## Crystals of two elements, calculated elastic constant C44 and shear modulus

For 8 crystals of two elements, the table gives the elastic constant C44 and shear modulus, as calculated with r2SCAN+D3(BJ) in VASP.

```
crystal     structure  C44 (GPa)  shear modulus (GPa)
CdSe         P6_3/mmc       18.0                   15
SnCl4           P-43m        6.0                    5
Ca2Si    antifluorite       23.6                   29
HfSe2       CdI2 type       10.9                   25
Sb4Se3           R-3m       25.7                   21
SnC       zinc blende      124.9                   92
SnBr4           P-43m        4.6                    4
SnI4            P-43m        4.1                    4
```

Shear modulus and elastic constant C44 mostly rise together: a higher shear modulus usually means a higher elastic constant C44. Counterexample: Ca2Si and Sb4Se3. Shear modulus: 29 GPa and 21 GPa. Elastic constant C44: 23.6 GPa and 25.7 GPa. So Ca2Si has the higher shear modulus and yet the lower elastic constant C44.